# Calculated density of states near the Fermi level and formation energy of crystals of space group I4/mmm

The following table holds results for 14 crystals of space group I4/mmm, namely their density of states near the Fermi level and formation energy. These were computed with r2SCAN in VASP 6.6.1.

| crystal | DOS within 0.2 eV of the Fermi level (states/eV per atom) | formation energy (eV/atom) |
|---|---|---|
| BaBe2Sb2 | 0.043 | −0.438 |
| MoGe2 | 0.157 | −0.103 |
| Ga4Ag3 | 0.270 | 0.067 |
| Ni2PdSi6 | 0.287 | −0.272 |
| Cu4Ag3 | 0.291 | 0.055 |
| W2MoN3 | 0.292 | −0.143 |
| ZrZn3 | 0.340 | −0.245 |
| Sr2Ti2As2OF2 | 0.384 | −2.646 |
| CaCo2As2 | 0.434 | −0.631 |
| TiAu2 | 0.457 | −0.489 |
| GaNi7P2 | 0.498 | −0.474 |
| Nb3Ag4 | 0.604 | 0.317 |
| GaNi4Sn2Sb | 0.635 | 0.134 |
| MgPd2Pt5 | 0.952 | −0.357 |

Knowing the density of states near the Fermi level of a crystal in this set says little about its formation energy. Among the crystals, 3 contain silver. Their mean formation energy is 0.146 eV/atom, compared with −0.515 eV/atom for the remaining ones.